Using VASP 6.6.1 with PBEsol, I obtained the band gap, effective hole mass and effective electron mass of 17 crystals of space group Pm, listed in the table below.

| crystal | band gap (eV) | hole mass (mₑ) | electron mass (mₑ) |
|---|---|---|---|
| Zn8Cd2TeSeS8 | 0.56 | 0.31 | 0.136 |
| Mg3Zn5Se8 | 1.64 | 0.37 | 0.128 |
| MgZnGa2In2O8 | 1.53 | 1.84 | 0.217 |
| Al10Sb3As2P5 | 0.56 | 0.29 | 0.278 |
| Al6Sb5P | 0.53 | 0.19 | 0.171 |
| Si5SnN8 | 2.95 | 1.26 | 0.511 |
| ScAlN2 | 0.65 | 0.46 | 0.325 |
| Zr2SnPb3O9 | 2.56 | 0.77 | 0.468 |
| Al4SeS3 | 1.66 | 0.86 | 0.940 |
| Y7InO12 | 2.90 | 1.17 | 0.851 |
| Zn7HgTe8 | 0.79 | 0.17 | 0.066 |
| Mg3Zn5S8 | 2.48 | 0.51 | 0.202 |
| AlGaInAs2P | 0.65 | 0.13 | 0.058 |
| LiAuH2S2 | 0.71 | 0.32 | 0.236 |
| Ga4As2BrCl | 0.71 | 0.64 | 0.423 |
| Cd2SeSO6 | 2.41 | 1.25 | 0.992 |
| Sc2AlGa4InAs8 | 0.48 | 0.20 | 0.068 |

There is a general tendency for the effective electron mass to be larger when the effective hole mass is larger. This does not hold for MgZnGa2In2O8 and Zr2SnPb3O9. Although the effective hole mass of MgZnGa2In2O8 is larger (1.84 mₑ compared with 0.77 mₑ), its effective electron mass of 0.217 mₑ is smaller than the 0.468 mₑ of Zr2SnPb3O9. The comparison of Mg3Zn5Se8 with Al10Sb3As2P5 gives another exception. The effective hole mass of Mg3Zn5Se8, 0.37 mₑ, is larger than the 0.29 mₑ of Al10Sb3As2P5, whereas the effective electron mass of Mg3Zn5Se8, 0.128 mₑ, is smaller than the 0.278 mₑ of Al10Sb3As2P5. MgZnGa2In2O8 has the largest effective hole mass in the table, at 1.84 mₑ, while the smallest effective hole mass, 0.13 mₑ, belongs to AlGaInAs2P. With PBEsol, calculated band gaps usually come out smaller than experiment. Some of the crystals considered here exist only on paper, and these calculations do not establish whether they can be made.